This section records the maximum atomic spin moment, substitution energy and distance to the site's neighbours calculated for 11 point defects in crystals that contain sulfur. All values came from PBEsol calculations carried out in the unnamed plane-wave code.

| crystal | crystal structure | defect | max. spin moment of an atom (μB) | substitution energy (eV) | mean distance to neighbours (Å) |
|---|---|---|---|---|---|
| SiSnSe2S2 | C2 | Bi-doped, +3% biaxial strain in the (001) plane, cell of 30 atoms | 0.1 | 2.28 | 2.6615 |
| GeS2 | Fdd2 | Bi-doped, cell of 36 atoms | 0.2 | 1.38 | 2.6392 |
| Ga2TeS2 | I4_1md | As-doped, cell of 30 atoms | 0.4 | 1.34 | 2.4362 |
| Na4SeSO8 | F222 | N-doped, cell of 28 atoms | 0.5 | 4.87 | 1.7296 |
| CdCu2GeS4 | Pmn2_1 | Br-doped, cell of 32 atoms | 0.2 | 0.99 | 2.6258 |
| Cu2ZnSnS4 | I-4 | Mn-doped, cell of 32 atoms | 4.0 | 0.64 | 2.3480 |
| ZnAg2SiS4 | Pc | As-doped, cell of 32 atoms | 0.2 | 1.96 | 2.4471 |
| Cr2CuS4 | spinel | Co-doped, cell of 28 atoms | 2.4 | 0.72 | 2.2632 |
| CoCu2SnS4 | I-42m | Fe-doped, cell of 32 atoms | 2.8 | -0.12 | 2.2335 |
| In2SeS2 | I4_1md | P-doped, cell of 40 atoms | 0.4 | 2.16 | 2.5252 |
| In2CS | P3m1 | Ti-doped, +1% biaxial strain in the (0001) plane, cell of 36 atoms | 0.4 | -0.96 | 1.9268 |

The largest distance to the site's neighbours in the table was that of Bi-doped SiSnSe2S2 (2.6615 Å), and the smallest was that of N-doped Na4SeSO8 (1.7296 Å). The distance to the site's neighbours and the maximum atomic spin moment generally moved in opposite directions: a larger distance to the site's neighbours mostly went with a smaller maximum atomic spin moment. Compared with N-doped Na4SeSO8, Mn-doped Cu2ZnSnS4 had a larger distance to the site's neighbours, 2.3480 Å against 1.7296 Å, and yet a larger maximum atomic spin moment, 4.0 μB against 0.5 μB, contrary to the tendency.

Defect energies were computed for neutral defects, with atoms exchanged against the pure elements.